**Calculated band gaps of crystals that contain lead**

For 12 crystals that contain lead, the band gaps were calculated with HSE03, using VASP 6.6.1. The results are given in the table below. Before these calculations, the structures were relaxed with rev-vdW-DF2. The mean atomic mass is taken from the formula of each crystal and was not calculated.

| crystal | band gap (eV) | mean atomic mass (u) |
|---|---|---|
| GePbO2 (P4/nmm) | 1.97 | 77.96 |
| TiPbCl6 (R3) | 2.87 | 58.47 |
| PbSe (rock salt) | 0.70 | 143.09 |
| SnPb3O4 (P4mm) | 1.46 | 100.54 |
| SnPb3O4 (Imma) | 1.27 | 100.54 |
| SnPb3O4 (I4mm) | 1.32 | 100.54 |
| PbS (rock salt) | 0.80 | 119.63 |
| PbSe (CsCl type) | 0.00 | 143.09 |
| SrPbPI (R3m) | 1.89 | 113.17 |
| PbSe (Cmcm) | 1.13 | 143.09 |
| ZnPbSeS (P-6m2) | 0.00 | 95.90 |
| Sn3PbO4 (Cm) | 1.89 | 78.42 |

In most cases, a higher mean atomic mass goes together with a smaller band gap. One exception: SrPbPI has a higher mean atomic mass than ZnPbSeS (113.17 u against 95.90 u), while the band gap of SrPbPI is larger (1.89 eV against 0.00 eV). Averaged over the 4 crystals that contain selenium, the band gap is 0.46 eV, compared with 1.68 eV for the rest.